### Crystals of space group P2_1/c and their calculated minimum direct gaps

We computed the minimum direct gaps of 8 crystals of space group P2_1/c with PBEsol in GPAW 26.7.0. The values are listed below. Unlike the other columns, the mean atomic mass does not come from the calculations but simply from the formula.

```
crystal,minimum direct gap (eV),mean atomic mass (u)
Zn3P2O8,3.675,29.70
TiSe2O6,2.586,33.53
Na2Zn2S3,2.052,38.99
LiSb3O8,0.991,41.68
Zn3Sb2O8,1.240,43.67
MgVBiO5,3.039,45.53
BaLa2HfO6,3.703,68.96
OsSbS,1.316,114.68
```

Among the crystals in the table, BaLa2HfO6 has the largest minimum direct gap (3.703 eV) and LiSb3O8 has the smallest minimum direct gap (0.991 eV). The mean atomic mass does not follow the minimum direct gap in any obvious way here. Zn3P2O8 and BaLa2HfO6 have nearly the same minimum direct gap (3.675 eV and 3.703 eV), but their mean atomic mass differs clearly: 29.70 u for Zn3P2O8 and 68.96 u for BaLa2HfO6. The mean minimum direct gap is 1.182 eV for the 3 crystals that contain antimony and 3.011 eV for all other entries.